# Density and volume per atom across crystals that contain zinc

For 15 crystals that contain zinc, I ran PBE calculations in VASP 6.6.1 and collected the density and volume per atom in the table below. The mean atomic mass column needs no calculation, since it is fixed by the formula.

```
crystal             density (g/cm³)  mean atomic mass (u)  volume per atom (Å³)
MgZn4O (P-6m2)                  5.3                  50.3                 15.83
ZnCd3Se3S (Pmm2)                5.1                  83.9                 27.33
ZnGe2N2 (P6_3/mmc)              5.9                  47.7                 13.40
ZnS3 (Fm-3m)                    4.2                  40.4                 15.96
ZnO4 (Pm-3m)                    4.7                  25.9                  9.17
Zn2CdSe3 (P3m1)                 5.2                  80.0                 25.67
ZnH2 (P-6m2)                    4.6                  22.5                  8.19
MgZn5S6 (P31m)                  3.6                  45.3                 20.69
Zn2CdSe3 (P-3m1)                6.4                  80.0                 20.84
ZnPt2 (fluorite)               15.0                 151.8                 16.82
SmZn3I2 (Pmm2)                  5.4                 100.0                 30.91
Zn3S4 (P31m)                    3.1                  46.3                 24.49
Zn4S3O (C2)                     4.3                  46.7                 17.95
ZnBe3Se (Pm-3m)                 3.8                  34.3                 15.15
Zn4SeS3 (P1)                    4.3                  54.6                 21.06
```

The extremes of the volume per atom are SmZn3I2 at 30.91 Å³ and ZnH2 at 8.19 Å³. There is a tendency for the mean atomic mass to be higher where the volume per atom is larger.

The trend breaks for Zn3S4 and ZnPt2. Although Zn3S4 has the larger volume per atom of the two (24.49 Å³ and 16.82 Å³), its mean atomic mass is lower, at 46.3 u against 151.8 u. For the 3 crystals that contain cadmium, the mean volume per atom comes to 24.61 Å³, compared with 17.47 Å³ for all other entries. PBE usually gives volumes slightly larger than measured, and so densities slightly too low.